### Lithium interstitials and their calculated maximum shift of a host atom and maximum gap near the Fermi level

The following data cover 9 lithium interstitials. For each crystal they give the maximum shift of a host atom and maximum gap near the Fermi level, calculated with PBEsol in GPAW.

```
crystal,crystal structure,defect,max. shift of a host atom (Å),max. gap near the Fermi level (eV)
LiCl,Immm,"Li interstitial, +1.6% biaxial strain in the (110) plane, cell of 33 atoms",0.60,5.2
CsBr,CsCl type,"Li interstitial, cell of 33 atoms",0.52,4.1
CsCaH3,cubic perovskite,"Li interstitial, cell of 41 atoms",0.38,2.8
SiC,P6_3mc,"Li interstitial, cell of 49 atoms",0.09,1.7
BaGa4Se7,Pc,"Li interstitial, cell of 25 atoms",1.14,1.3
Al3AsP2,Imm2,"Li interstitial, cell of 31 atoms",0.07,1.3
BP,zinc blende,"Li interstitial, cell of 55 atoms",0.05,1.1
AlGa2As3,Imm2,"Li interstitial, −1% biaxial strain in the (001) plane, cell of 31 atoms",0.06,0.9
GaAs,zinc blende,"Li interstitial, cell of 33 atoms",0.07,0.4
```

The maximum shift of a host atom ranges from 0.05 Å for the Li interstitial in BP to 1.14 Å for the Li interstitial in BaGa4Se7. The data show a tendency for the maximum gap near the Fermi level and the maximum shift of a host atom to move together. A crystal with a larger maximum gap near the Fermi level mostly has a larger maximum shift of a host atom. The trend does not hold for the Li interstitial in CsCaH3 relative to the Li interstitial in BaGa4Se7. The maximum gap near the Fermi level is larger for the Li interstitial in CsCaH3 (2.8 eV) than for the Li interstitial in BaGa4Se7 (1.3 eV). The maximum shift of a host atom of the Li interstitial in CsCaH3 (0.38 Å) is nonetheless smaller than that of the Li interstitial in BaGa4Se7 (1.14 Å). Crystals that contain arsenic number 3 in this table. Their mean maximum shift of a host atom is 0.07 Å, compared with 0.46 Å for the others.